### Crystals of space group P422: calculated lattice parameter a, formation energy and density

For 10 crystals of space group P422, the table shows the lattice parameter a, formation energy and density. These were obtained from PET-OMat-S calculations in UPET. The mean atomic mass depends only on the formula, not on the calculations.

```json
[
  {"crystal": "Nb8Ni2SiSn", "a (Å)": 6.3019, "formation energy (eV/atom)": -0.1603, "mean atomic mass (u)": 83.95, "density (g/cm³)": 8.1},
  {"crystal": "Nb8GaNi2Si", "a (Å)": 6.2733, "formation energy (eV/atom)": -0.2670, "mean atomic mass (u)": 79.87, "density (g/cm³)": 8.1},
  {"crystal": "TaVTe8", "a (Å)": 6.6610, "formation energy (eV/atom)": -0.2227, "mean atomic mass (u)": 125.27, "density (g/cm³)": 7.1},
  {"crystal": "TaVSe8", "a (Å)": 5.9375, "formation energy (eV/atom)": -0.4458, "mean atomic mass (u)": 86.37, "density (g/cm³)": 6.5},
  {"crystal": "Al8CoCu2Rh", "a (Å)": 5.9233, "formation energy (eV/atom)": -0.3466, "mean atomic mass (u)": 42.07, "density (g/cm³)": 4.7},
  {"crystal": "ZrWS8", "a (Å)": 5.5300, "formation energy (eV/atom)": -0.5292, "mean atomic mass (u)": 53.15, "density (g/cm³)": 4.6},
  {"crystal": "In8Ni2AgAu", "a (Å)": 6.7555, "formation energy (eV/atom)": -0.0728, "mean atomic mass (u)": 111.73, "density (g/cm³)": 8.9},
  {"crystal": "WSnTe8", "a (Å)": 6.5650, "formation energy (eV/atom)": 0.0464, "mean atomic mass (u)": 132.33, "density (g/cm³)": 6.4},
  {"crystal": "TaWSe8", "a (Å)": 6.0556, "formation energy (eV/atom)": -0.3442, "mean atomic mass (u)": 99.66, "density (g/cm³)": 7.3},
  {"crystal": "TaWS8", "a (Å)": 5.5105, "formation energy (eV/atom)": -0.3534, "mean atomic mass (u)": 62.13, "density (g/cm³)": 5.6}
]
```

Crystals with a larger lattice parameter a mostly have a higher formation energy as well. There are exceptions. The tendency fails for TaVTe8 and Nb8Ni2SiSn. Of the two, TaVTe8 has the larger lattice parameter a, with 6.6610 Å against 6.3019 Å. But the formation energy of TaVTe8 is lower: -0.2227 eV/atom against -0.1603 eV/atom. The lattice parameter a averages 6.4436 Å over the 3 crystals that contain nickel. Over the rest it averages 6.0261 Å. Of all crystals in the table, In8Ni2AgAu has the largest lattice parameter a, at 6.7555 Å. The smallest lattice parameter a belongs to TaWS8, at 5.5105 Å.